# Mean nearest-neighbour distance, density and band gap for a set of crystals that contain chlorine

Here we look at 18 crystals that contain chlorine. For each one, the mean nearest-neighbour distance, density and band gap were calculated with PBEsol+D3, using SIESTA.

| crystal | structure | mean nearest-neighbour distance (Å) | density (g/cm³) | band gap (eV) |
|---|---|---|---|---|
| AgBiPCl | R3m | 2.71 | 7.1 | 0.464 |
| AgCl | rock salt | 2.70 | 6.0 | 0.939 |
| Cs2AgSbCl6 | Fm-3m | 2.83 | 4.1 | 1.099 |
| Ca2ZnCl2O2 | I4/mmm | 2.30 | 3.8 | 2.101 |
| CsCl | rock salt | 3.44 | 3.4 | 4.997 |
| MgCdCl4 | P2/m | 2.54 | 3.4 | 3.824 |
| Rb2SnCl6 | Fm-3m | 2.72 | 3.3 | 2.050 |
| Rb2ClF | P4/mmm | 3.09 | 3.2 | 4.808 |
| Ca2AsCl | R-3m | 2.88 | 3.2 | 1.272 |
| K2AgSbCl6 | Fm-3m | 2.79 | 3.1 | 1.033 |
| MgZnCl4 | C2/m | 2.47 | 3.1 | 4.666 |
| Rb4Cl3F | Pm-3m | 3.19 | 3.0 | 4.585 |
| RbCl | rock salt | 3.28 | 2.9 | 5.005 |
| NaClO3 | P2_1/m | 1.70 | 2.7 | 4.682 |
| MgCl2 | CdI2 type | 2.51 | 2.4 | 5.537 |
| K3BrCl2 | P-3m1 | 3.16 | 2.3 | 4.688 |
| NaCl | rock salt | 2.79 | 2.2 | 5.157 |
| KCl | rock salt | 3.12 | 2.0 | 5.224 |

There is a tendency here: the larger the band gap, the lower the density. It does not hold for every pair. Not every pair follows this. The density of CsCl (3.4 g/cm³) is higher than that of K2AgSbCl6 (3.1 g/cm³), even though CsCl has a larger band gap, 4.997 eV against 1.033 eV. Look at NaCl 2.2 g/cm³, KCl 2.0 g/cm³, RbCl 2.9 g/cm³, CsCl 3.4 g/cm³. One element moves down its group each time, yet the density does not change in a single direction. Among the crystals in the table, 4 contain silver. Their mean density is 5.1 g/cm³, whereas the mean for the others is 2.9 g/cm³. Of the crystals in the table, AgBiPCl has the highest density, at 7.1 g/cm³, and KCl has the lowest, at 2.0 g/cm³. Band gaps calculated with PBEsol+D3 are usually smaller than measured ones.